The following 8 crystals that contain lithium are shown with formation energy, bulk modulus and Poisson's ratio. The calculations used MACE-MPA-0 and were run in MACE 0.3.16. The mean atomic mass needs no calculation. The formula alone fixes it.

| crystal | structure | formation energy (eV/atom) | bulk modulus (GPa) | mean atomic mass (u) | Poisson's ratio |
|---|---|---|---|---|---|
| NaLiLa2Hf4O12 | P1 | -3.457 | 145.2 | 60.68 | 0.26 |
| Li2TaNbO6 | P4/m | -2.660 | 140.4 | 38.37 | 0.23 |
| NaSr6LiIr2O12 | R32 | -2.254 | 94.0 | 51.46 | 0.29 |
| Li8SiGeO8 | Amm2 | -2.287 | 88.3 | 15.79 | 0.25 |
| NaLiAl2O4 | C222_1 | -2.777 | 81.9 | 18.49 | 0.26 |
| Li2PbAsN | P4/mmm | -0.102 | 59.1 | 62.00 | 0.30 |
| CaLiZn2 | F-43m | -0.156 | 38.2 | 44.44 | 0.41 |
| Li6BiSb | Pmmn | -0.586 | 30.3 | 46.55 | 0.17 |

The bulk modulus is highest for NaLiLa2Hf4O12 (145.2 GPa) and lowest for Li6BiSb (30.3 GPa). In general, the higher the formation energy, the lower the bulk modulus.

NaSr6LiIr2O12 and NaLiAl2O4 go against this. The formation energy of NaSr6LiIr2O12 is higher, -2.254 eV/atom against -2.777 eV/atom. Yet its bulk modulus is higher, 94.0 GPa against 81.9 GPa. Li2PbAsN against Li6BiSb is a further exception. For Li2PbAsN the formation energy is -0.102 eV/atom, for Li6BiSb it is -0.586 eV/atom, so Li2PbAsN has the higher formation energy. The bulk modulus of Li2PbAsN is 59.1 GPa, which is higher than 30.3 GPa. Of these crystals, 5 contain oxygen. Their mean bulk modulus is 110.0 GPa, against 42.5 GPa for the others.